This table covers 10 crystals that contain cadmium. Its columns show the band gap, density and volume per atom. Each value is the result of a calculation with PBE+U, done in VASP.

```
crystal	band gap (eV)	density (g/cm³)	volume per atom (Å³)
Al4CdCuO8 (F-43m)	0.00	4.7	10.32
Mg2ZnCdO4 (P4/mmm)	0.28	5.5	10.93
Cd2TeS (P-4m2)	0.45	5.2	30.95
CdS (zinc blende)	1.04	4.6	26.10
MnCdSe2 (Cm)	1.10	4.8	28.37
CdPbS2 (P3m1)	1.26	5.2	30.76
CdZnS2 (P-4m2)	1.52	4.4	22.70
MnCdS2 (Cm)	1.61	3.9	24.62
CdAl2O4 (spinel)	2.68	5.0	10.86
CaCdF4 (Cmmm)	4.44	3.9	16.28
```

The volume per atom and the density show no clear link in this table. The rule is simple. Density equals the mean atomic mass divided by the volume per atom. With mass in u and volume in Å³, a factor of 1.6605 turns the result into g/cm³. The 3 crystals that contain oxygen have a mean volume per atom of 10.70 Å³. The others average 25.68 Å³.